Longitudinal speed of sound, Young's modulus, Debye temperature and Poisson's ratio of crystals that contain silicon

For 13 crystals that contain silicon, the longitudinal speed of sound, Young's modulus, Debye temperature and Poisson's ratio were computed at the MACE-MPA-0 level in MACE 0.3.16 and are listed here.

```
crystal       structure  longitudinal speed of sound (km/s)  Young's modulus (GPa)  elastic Debye temperature (K)  Poisson's ratio
Pt2SiGe          Pmn2_1                               4.356                 146.00                         273.10            0.357
Cu4SiSnTe6           Cm                               3.519                  49.06                         197.08            0.324
HfSiSn2O8           P-1                               7.058                 285.19                         579.38            0.295
Nb6SiAs            Pm-3                               6.181                 233.33                         432.31            0.293
TiSi3C4           P-4m2                               9.514                 232.59                         772.40            0.286
ZrHfCo3NiSi4         P2                               6.389                 243.39                         493.76            0.276
HfMnSi         P6_3/mmc                               4.865                 177.92                         363.61            0.270
HfSiGeSnO8          P-1                               7.310                 292.93                         618.88            0.269
TiSi2SnO8            Pm                               8.971                 331.97                         798.88            0.252
HfSiGe2O8            Pm                               7.635                 323.30                         676.20            0.252
HfSi2SnO8            P1                               4.212                  51.86                         303.07            0.240
HfMoSi4          P4/mmm                               6.854                 311.03                         562.03            0.210
Si2N2O           Cmc2_1                               9.620                 225.35                         836.08            0.206
```

Crystals with a higher Debye temperature mostly had a higher Young's modulus as well, though not in every case. Si2N2O and HfMoSi4 went against the tendency. The Debye temperature was higher for Si2N2O (836.08 K) than for HfMoSi4 (562.03 K), while the Young's modulus of Si2N2O (225.35 GPa) was lower than that of HfMoSi4 (311.03 GPa). The trend also failed for TiSi3C4 and HfSiSn2O8. Although TiSi3C4 had a higher Debye temperature than HfSiSn2O8 (772.40 K vs. 579.38 K), the Young's modulus of TiSi3C4 (232.59 GPa) was lower than that of HfSiSn2O8 (285.19 GPa). Of the crystals in the table, TiSi2SnO8 had the highest Young's modulus (331.97 GPa) and Cu4SiSnTe6 the lowest Young's modulus (49.06 GPa).